# Point defects in crystals that contain tin: distance to the site's neighbours and change in volume per atom

For 14 point defects in crystals that contain tin, the table gives the distance to the site's neighbours and change in volume per atom. The calculations used PET-MAD-S 1.6 as implemented in UPET 0.3.1.

```
crystal,crystal structure,defect,mean distance to neighbours (Å),change in volume (%)
SiGeSn2,Pmm2,25% As,2.608,-3.6
SiGe5Sn4,R3m,6.67% N,2.198,-3.4
Ba3SnO,Pm-3m,"P-doped, cell of 35 atoms",3.826,-1.4
GeSnO4,I4_1md,16.7% Sb,1.990,-0.3
Si3GeSn,R3m,"Sb-doped, cell of 30 atoms",2.577,0.1
SiGe2Sn,Pmm2,12.5% P,2.539,0.1
ZnCdSn2As4,I-4,"Al-doped, cell of 40 atoms",2.494,0.4
Si14GeSn,P-42m,"Al-doped, cell of 32 atoms",2.432,1.0
GeSn,zinc blende,"Bi-doped, cell of 32 atoms",2.780,1.2
Si8Ge3Sn,P3m1,"Sb-doped, cell of 36 atoms",2.622,1.8
Si4GeSn2C5,Pm,"Bi-doped, cell of 24 atoms",2.558,1.9
Sn2TeSe,R-3m,12.5% I,3.353,4.1
TiSn3Se4S4,Cm,"P-doped, cell of 24 atoms",2.340,5.5
Cu3Sn,Pmmn,16.7% Ag,2.829,6.3
```

The distance to the site's neighbours ranges from 1.990 Å for GeSnO4 with 16.7% Sb to 3.826 Å for P-doped Ba3SnO. Across the table, the change in volume per atom does not predict the distance to the site's neighbours in any clear way.